Computed mean nearest-neighbour distance, formation energy, density and minimum direct gap across crystals of three elements

This table brings together the mean nearest-neighbour distance, formation energy, density and minimum direct gap of 9 crystals of three elements. The numbers come from calculations with LDA in SIESTA 5.4.2.

```
crystal         mean nearest-neighbour distance (Å)  formation energy (eV/atom)  density (g/cm³)  minimum direct gap (eV)
NaMgF3 (Cmcm)                                 2.020                      −3.658             3.32                    6.884
LiBO2 (I-42d)                                 1.588                      −2.828             2.97                    7.239
ZrGeO4 (Cmmm)                                 1.940                      −2.820             5.72                    1.166
ScIn3O6 (R3)                                  2.091                      −2.428             6.57                    2.268
ScAlN2 (P-3m1)                                2.109                      −2.162             4.36                    1.239
ScAl5N6 (R32)                                 1.911                      −1.889             3.62                    3.233
CdSO4 (Cmcm)                                  1.614                      −1.592             4.93                    3.777
Ga5AsP4 (R3m)                                 2.353                      −0.380             4.47                    1.319
In2BP3 (Imm2)                                 2.169                      −0.087             4.70                    0.491
```

- On the whole, the mean nearest-neighbour distance and the minimum direct gap run against each other: where the mean nearest-neighbour distance is larger, the minimum direct gap tends to be smaller.
- Not every crystal fits, though. NaMgF3 has a mean nearest-neighbour distance of 2.020 Å against 1.911 Å for ScAl5N6, but its minimum direct gap, at 6.884 eV, is larger than the 3.233 eV of ScAl5N6.
- The same happens with ScIn3O6 and ZrGeO4. Although ScIn3O6 has the larger mean nearest-neighbour distance of the two (2.091 Å versus 1.940 Å), its minimum direct gap is larger, with 2.268 eV for ScIn3O6 against 1.166 eV for ZrGeO4.
- The minimum direct gap spans from 0.491 eV for In2BP3 up to 7.239 eV for LiBO2.
- The mean nearest-neighbour distance hardly separates LiBO2 from CdSO4 (1.588 Å against 1.614 Å), while the minimum direct gap does, at 7.239 eV and 3.777 eV.